## Calculated outward shift of the neighbours and maximum shift of a host atom of point defects in crystals that contain mercury

The table lists the outward shift of the neighbours and maximum shift of a host atom of 8 point defects in crystals that contain mercury, calculated with PBEsol in VASP.

<table>
<tr><th>crystal</th><th>crystal structure</th><th>defect</th><th>mean outward shift of neighbours (Å)</th><th>max. shift of a host atom (Å)</th></tr>
<tr><td>MgHgTeSe</td><td>P3m1</td><td>Se vacancy, cell of 35 atoms</td><td>-0.096</td><td>1.767</td></tr>
<tr><td>HgPb3Te3Se</td><td>Amm2</td><td>Pb-on-Se antisite, cell of 32 atoms</td><td>0.026</td><td>0.243</td></tr>
<tr><td>Hg2TeSe</td><td>P3m1</td><td>Se-on-Hg antisite (next to 1 Se and 3 Te), cell of 36 atoms</td><td>0.070</td><td>0.223</td></tr>
<tr><td>Cd3HgS4</td><td>P3m1</td><td>Cd vacancy (site 2 of 3), cell of 31 atoms</td><td>-0.105</td><td>0.169</td></tr>
<tr><td>Mg2ZnHgO4</td><td>P4/mmm</td><td>Zn-on-Mg antisite, cell of 32 atoms</td><td>0.010</td><td>0.155</td></tr>
<tr><td>CdHg5Te6</td><td>P31m</td><td>Cd-on-Te antisite (site 2 of 3), cell of 36 atoms</td><td>-0.005</td><td>0.148</td></tr>
<tr><td>Zn3CdHgS5</td><td>R3m</td><td>Zn vacancy (site 2 of 3), cell of 29 atoms</td><td>0.004</td><td>0.122</td></tr>
<tr><td>LaHg2</td><td>P6/mmm</td><td>Hg-on-La antisite, cell of 36 atoms</td><td>-0.014</td><td>0.106</td></tr>
</table>

For these crystals, the outward shift of the neighbours gives no clear indication of the maximum shift of a host atom. Averaged over the 3 crystals that contain selenium, the maximum shift of a host atom is 0.744 Å. Averaged over the others, it is 0.140 Å. In the table, the Se vacancy in MgHgTeSe has the largest maximum shift of a host atom, at 1.767 Å, and the Hg-on-La antisite in LaHg2 has the smallest maximum shift of a host atom, at 0.106 Å.